Here we give calculated maximum shift of a host atom, defect formation energy, maximum gap near the Fermi level and outward shift of the neighbours for 10 point defects in crystals that contain lithium. All values come from r2SCAN runs in VASP 6.6.1.

```
crystal	crystal structure	defect	max. shift of a host atom (Å)	defect formation energy (eV)	max. gap near the Fermi level (eV)	mean outward shift of neighbours (Å)
Li6BrClO2	P4/mmm	Cl-on-Br antisite, cell of 40 atoms	0.033	-0.5	5.27	0.0
LiF	rock salt	Li vacancy, cell of 31 atoms	0.080	7.5	10.49	0.1
Rb2Li2SeS	P2_1/m	S vacancy, cell of 23 atoms	0.092	5.1	2.11	0.1
Li3TaO4	I-43m	Li vacancy, cell of 31 atoms	0.132	5.5	4.65	0.1
LiNbO3	R3c	Li vacancy, cell of 39 atoms	0.142	5.7	3.71	0.1
Li7NbO6	R3	Li vacancy (site 3 of 3), cell of 27 atoms	0.150	4.6	4.06	0.1
Li2TaNbO6	R3	Nb vacancy, cell of 39 atoms	0.664	18.4	1.82	0.2
KLi2PS4	I-42m	Li-on-P antisite, cell of 32 atoms	0.917	2.9	2.33	-0.1
LiGaS2	Pna2_1	S vacancy (site 2 of 2), cell of 31 atoms	0.964	3.1	2.78	0.1
CaLiN	Pnma	Ca vacancy, cell of 23 atoms	2.297	4.5	1.24	-0.4
```

Across the table, maximum shift of a host atom and maximum gap near the Fermi level mostly move in opposite directions, a larger maximum shift of a host atom usually meaning a smaller maximum gap near the Fermi level. Compare the Li vacancy in Li7NbO6 and the S vacancy in Rb2Li2SeS: the Li vacancy in Li7NbO6 has the larger maximum shift of a host atom, 0.150 Å against 0.092 Å, yet its maximum gap near the Fermi level of 4.06 eV is larger than the 2.11 eV found for the S vacancy in Rb2Li2SeS. Here too the tendency fails, for the S vacancy in LiGaS2 and the Nb vacancy in Li2TaNbO6. The S vacancy in LiGaS2 has the larger maximum shift of a host atom (0.964 Å against 0.664 Å), and still its maximum gap near the Fermi level is larger (2.78 eV against 1.82 eV for the Nb vacancy in Li2TaNbO6). For the 5 crystals that contain oxygen, the mean maximum shift of a host atom is 0.224 Å, compared with 0.870 Å for all other entries.